Calculations with r2SCAN in the unnamed plane-wave code gave the density of states near the Fermi level and volume per atom for 9 crystals of space group R3m that contain platinum, which are tabulated below. Unlike the other columns, the mean atomic mass was derived from the formula rather than calculated.

```
crystal	DOS within 0.2 eV of the Fermi level (states/eV per atom)	volume per atom (Å³)	mean atomic mass (u)
CoNiPtSi3	0.5	13.472	66.2
Sr2LiPt	0.6	32.764	94.3
Ni4PdPt2	0.7	12.996	104.5
Sr2ZnPt	0.5	33.241	108.9
BaZnGaPt	0.4	24.467	116.9
Pt4Si3Ge	0.2	15.204	117.2
Sr2AgPt	0.6	35.213	119.5
Sr2CdPt	0.6	36.296	120.7
Sr2HgPt	0.5	36.370	142.7
```

Of the crystals listed, Sr2HgPt had the largest volume per atom (36.370 Å³) and Ni4PdPt2 the smallest (12.996 Å³). In general, a larger volume per atom went together with a higher mean atomic mass, although not in every case. The comparison of Sr2LiPt with Pt4Si3Ge ran counter to this: a volume per atom of 32.764 Å³ against 15.204 Å³ came with a mean atomic mass of 94.3 u against 117.2 u, so the mean atomic mass of Sr2LiPt was lower. Along the series Sr2ZnPt 33.241 Å³, Sr2CdPt 36.296 Å³, Sr2HgPt 36.370 Å³, in which one element was replaced by the next one down its group, the volume per atom rose at every step.